This table collects calculated effective electron mass, minimum direct gap and volume per atom for 14 crystals of three elements. The calculations used LDA and were carried out in CP2K.

```
crystal                electron mass (mₑ)  minimum direct gap (eV)  volume per atom (Å³)
TiCoSb (half-Heusler)               2.076                      1.8                  16.1
ScInN2 (R-3m)                       0.687                      2.7                  11.6
KLaTe2 (R-3m)                       0.410                      1.8                  36.2
MgGeN2 (R-3m)                       0.390                      2.9                   9.2
GaAgO2 (P6_3/mmc)                   0.340                      1.9                  11.7
Al8AsP7 (R3m)                       0.315                      2.2                  20.3
AlSbO3 (P4mm)                       0.309                      1.8                  11.1
Mg2SnO4 (Imma)                      0.294                      2.7                  11.4
GaAlN2 (P-4m2)                      0.280                      3.0                  10.7
MgZnO2 (Pmc2_1)                     0.259                      1.9                  11.6
GaIn2Se3 (C2/m)                     0.171                      1.0                  24.2
KMgAs (P4/nmm)                      0.137                      1.3                  25.4
Zn2SeS (Cm)                         0.129                      1.6                  20.2
In6AsP5 (C222)                      0.028                      0.3                  25.3
```

Crystals with a larger volume per atom tend to have a smaller minimum direct gap, though not without exception. Al8AsP7 is an exception to this: its volume per atom is larger than that of AlSbO3 (20.3 Å³ against 11.1 Å³), yet its minimum direct gap is larger (2.2 eV against 1.8 eV). At 36.2 Å³, the volume per atom of KLaTe2 is the largest in the set. The volume per atom of MgGeN2, 9.2 Å³, is the smallest.